# Films that contain arsenic: density of states near the Fermi level and work function

Listed below are 8 films that contain arsenic together with their density of states near the Fermi level and work function. These values were obtained from calculations with RPBE performed in VASP. The crystal structures had been relaxed beforehand with PBEsol.

```
crystal,crystal structure,film,DOS within 0.2 eV of the Fermi level (states/eV per atom),work function (eV)
ZrCuSiAs(100),P4/nmm,7.3 Å,0.52,4.4
CuAsS(001),Pnma,10.7 Å,0.43,4.7
Ta2AsP(11-20),–,"10 Å, As at the surface",0.54,4.1
Mo3AsC2(10-10),–,"8 Å, As at the surface",0.72,4.8
CdSnAs2(11-20),R-3m,6.0 Å,0.74,4.0
Li3As(111),Cu3Au type,9.1 Å,0.40,3.6
ZnCoAsBr(11-20),R3m,3.5 Å,0.60,4.4
Nb2AsP(010),Imm2,8.5 Å,0.72,4.4
```

No clear relation between the work function and the density of states near the Fermi level was evident in this table. The highest density of states near the Fermi level in the table was found for CdSnAs2(11-20) (0.74 states/eV per atom), the lowest for Li3As(111) (0.40 states/eV per atom).